## Films with (111) faces: calculated density of states near the Fermi level and surface energy

All values of density of states near the Fermi level and surface energy in the table refer to 12 films with (111) faces and were computed with Quantum ESPRESSO 7.5 at the PBEsol level.

| crystal | crystal structure | film | DOS within 0.2 eV of the Fermi level (states/eV per atom) | surface energy (J/m²) |
|---|---|---|---|---|
| Mo(111) | bcc | 6.3 Å | 1.06 | 3.5 |
| Ta(111) | bcc | 5.7 Å | 1.12 | 3.0 |
| VIr3(111) | Cu3Au type | 8.8 Å | 0.96 | 2.9 |
| Co(111) | fcc | 18.0 Å | 1.05 | 2.5 |
| Ni(111) | fcc | 10.0 Å | 1.71 | 2.3 |
| Pt(111) | fcc | 4.5 Å | 2.24 | 1.9 |
| ScPd3(111) | Cu3Au type | 6.8 Å | 0.64 | 1.8 |
| CoSi2(111) | fluorite | 6.2 Å | 0.57 | 1.7 |
| Cu(111) | fcc | 22.7 Å | 0.32 | 1.6 |
| Al(111) | fcc | 11.7 Å | 0.48 | 1.0 |
| NiAs2(111) | fluorite | 13.4 Å | 0.46 | 0.7 |
| In(111) | bcc | 6.4 Å | 0.51 | 0.5 |

In general, a higher surface energy goes along with a higher density of states near the Fermi level in this set. Not all pairs follow the trend. For Mo(111), the surface energy is higher than for Pt(111) (3.5 J/m² against 1.9 J/m²), while the density of states near the Fermi level of Mo(111) (1.06 states/eV per atom) is lower than that of Pt(111) (2.24 states/eV per atom). Of all entries, Pt(111) shows the highest density of states near the Fermi level, 2.24 states/eV per atom, and Cu(111) the lowest, 0.32 states/eV per atom.